Below are calculated effective electron mass and mean nearest-neighbour distance for 10 crystals of space group P-43m. The values come from SCAN calculations run in VASP 6.6.1. The column for mean atomic mass is derived from the formula alone.

| crystal | mean atomic mass (u) | electron mass (mₑ) | mean nearest-neighbour distance (Å) |
|---|---|---|---|
| NbAu3Se4 | 124.96 | 0.171 | 2.532 |
| Al4SbAs3 | 56.81 | 0.190 | 2.496 |
| GaB3P4 | 28.26 | 0.254 | 2.045 |
| Al4As3P | 45.46 | 0.303 | 2.413 |
| B4PN3 | 14.53 | 0.347 | 1.663 |
| Si3P4 | 29.74 | 0.414 | 2.267 |
| B4P3N | 18.77 | 0.441 | 1.791 |
| Sc4Au4GeSn3 | 116.37 | 0.575 | 2.735 |
| Sc4Au4Ge3Sn | 108.69 | 0.636 | 2.692 |
| NbAg3Se4 | 91.55 | 1.210 | 2.532 |

The mean nearest-neighbour distance ranges from 1.663 Å for B4PN3 to 2.735 Å for Sc4Au4GeSn3. A higher mean atomic mass mostly goes with a larger mean nearest-neighbour distance. NbAu3Se4 has a higher mean atomic mass than Sc4Au4Ge3Sn, 124.96 u against 108.69 u, but a smaller mean nearest-neighbour distance, 2.532 Å against 2.692 Å. This runs against the trend.